## Density and mean nearest-neighbour distance for crystals of three elements: calculated values

Here we have 17 crystals of three elements. Their density and mean nearest-neighbour distance were computed with r2SCAN, using the unnamed plane-wave code. The formula alone gives the mean atomic mass, so that column does not depend on the calculations.

\begin{tabular}{lrrrr}
\hline
crystal & structure & density (g/cm³) & mean atomic mass (u) & mean nearest-neighbour distance (Å) \\
\hline
YScO3 & cubic perovskite & 4.77 & 36 & 2.1574 \\
SrTiO3 & Amm2 & 5.10 & 37 & 2.0694 \\
Ti5TaO10 & Amm2 & 5.14 & 36 & 1.9311 \\
GaHO2 & Pnma & 5.20 & 26 & 1.3988 \\
CdSiN2 & Pna2\_1 & 5.90 & 42 & 1.8714 \\
Ti2CdSi & I4/mmm & 6.02 & 59 & 2.7605 \\
LaCd2Ge2 & P-3m1 & 6.75 & 102 & 2.8084 \\
BiVO4 & I4\_1/a & 7.06 & 54 & 1.8413 \\
CoMoSi2 & P4/mmm & 7.16 & 53 & 2.5148 \\
ZnSnO2 & R-3m & 7.19 & 54 & 2.2829 \\
Cd4PbSe5 & C2/m & 7.24 & 105 & 2.8334 \\
SnPb3Se4 & Pm-3m & 7.57 & 132 & 3.0711 \\
Zn2Cd3O5 & R-3m & 7.81 & 55 & 2.2353 \\
ZrCo3B2 & P6/mmm & 7.90 & 48 & 2.1748 \\
Ru6MoSi6 & P6/mmm & 7.93 & 67 & 2.4129 \\
Ti2TaMo3 & P4/mmm & 9.73 & 94 & 2.7484 \\
HfTa3Si4 & Pmmm & 10.83 & 104 & 2.6039 \\
\hline
\end{tabular}

As a rule, crystals with a higher density here also have a higher mean atomic mass, though not every pair follows it. The tendency does not hold for ZrCo3B2 and LaCd2Ge2. The density is 7.90 g/cm³ for ZrCo3B2 and 6.75 g/cm³ for LaCd2Ge2, while the mean atomic mass is 48 u and 102 u respectively, so the mean atomic mass of ZrCo3B2 is lower. The volume per atom is 25.0 Å³ for LaCd2Ge2 and 10.1 Å³ for ZrCo3B2. This extra room is what makes LaCd2Ge2 the less dense crystal, despite its heavier atoms. A further counterexample: Ru6MoSi6 has a higher density than Cd4PbSe5, 7.93 g/cm³ compared with 7.24 g/cm³, and still its mean atomic mass (67 u) is lower than that of Cd4PbSe5 (105 u). Why is Cd4PbSe5 less dense than Ru6MoSi6 when its atoms are heavier? Each atom takes up more room (24.1 Å³ against 14.0 Å³), and that explains it. For the density, the extremes are HfTa3Si4 (10.83 g/cm³) and YScO3 (4.77 g/cm³). CoMoSi2 and Cd4PbSe5 have nearly the same density (7.16 g/cm³ and 7.24 g/cm³), but clearly different mean atomic masses: 53 u against 105 u. Among the crystals that contain tantalum, 3 in number, the mean density is 8.57 g/cm³. For the other crystals it is 6.69 g/cm³.